## Crystals that contain silicon and their effective electron mass and band gap

We ran revPBE calculations in SIESTA 5.4.2 on 9 crystals that contain silicon, and what you see in the table are the resulting effective electron mass and band gap. The structures weren't relaxed again. They had been relaxed with PBE before. You get the mean atomic mass straight from the formula, so it isn't a calculated result.

| crystal | mean atomic mass (u) | electron mass (mₑ) | band gap (eV) |
|---|---|---|---|
| Sc2SiGeO7 (Cm) | 28 | 2.55 | 4.35 |
| TiSiO4 (I4_1md) | 23 | 1.99 | 1.54 |
| Si2CO6 (C222) | 18 | 0.63 | 6.09 |
| Si3N4 (Fd-3m) | 20 | 0.38 | 3.30 |
| Si7SnC8 (P3m1) | 26 | 0.38 | 0.91 |
| MgSiO3 (C2/m) | 20 | 0.38 | 4.31 |
| Mg2SiGeO6 (Cm) | 25 | 0.36 | 3.16 |
| Si5Ge3 (P-43m) | 45 | 0.33 | 0.61 |
| Si4SnC5 (Imm2) | 29 | 0.29 | 0.91 |

- So band gap and effective electron mass tend to rise together, and a larger band gap generally means a larger effective electron mass.
- If you compare MgSiO3 with TiSiO4, it goes against the trend. MgSiO3 has the larger band gap (4.31 eV against 1.54 eV), and still its effective electron mass (0.38 mₑ) is smaller than that of TiSiO4 (1.99 mₑ).
- Averaged over the 5 crystals that contain oxygen, the effective electron mass is 1.18 mₑ, while the others come to 0.34 mₑ.